This table collects calculated band gap, mean nearest-neighbour distance and density for 9 crystals that contain aluminium. The calculations used PBEsol+D3 and were carried out in GPAW. The column for mean atomic mass is derived from the formula of each crystal and involves no calculation.

| crystal | structure | mean atomic mass (u) | band gap (eV) | mean nearest-neighbour distance (Å) | density (g/cm³) |
|---|---|---|---|---|---|
| GaAlSb2 | P-4m2 | 85.06 | 0.48 | 2.641 | 4.97 |
| AlBAsN | P-6m2 | 31.68 | 0.57 | 1.876 | 3.30 |
| GaAlSb2 | Pmn2_1 | 85.06 | 0.77 | 2.638 | 4.97 |
| GaAlAs2 | P-4m2 | 61.64 | 1.07 | 2.447 | 4.52 |
| Al2Ga4As5P | P1 | 61.54 | 1.08 | 2.412 | 4.60 |
| GaAlP2 | P-4m2 | 39.66 | 1.48 | 2.359 | 3.25 |
| Al3GaP4 | P-43m | 34.32 | 1.49 | 2.360 | 2.81 |
| LiAlS2 | P-4m2 | 24.51 | 1.99 | 2.318 | 2.30 |
| AlGaCl6 | C2 | 38.68 | 3.61 | 2.326 | 2.97 |

- There is a positive tendency: where the mean atomic mass is higher, the mean nearest-neighbour distance is usually larger.
- Compare AlBAsN and LiAlS2: the mean atomic mass is 31.68 u for AlBAsN and 24.51 u for LiAlS2, so AlBAsN has the higher mean atomic mass. Its mean nearest-neighbour distance is nevertheless smaller, at 1.876 Å against 2.318 Å.
- GaAlSb2 (P-4m2) shows the largest mean nearest-neighbour distance in the table (2.641 Å). The smallest mean nearest-neighbour distance belongs to AlBAsN (1.876 Å).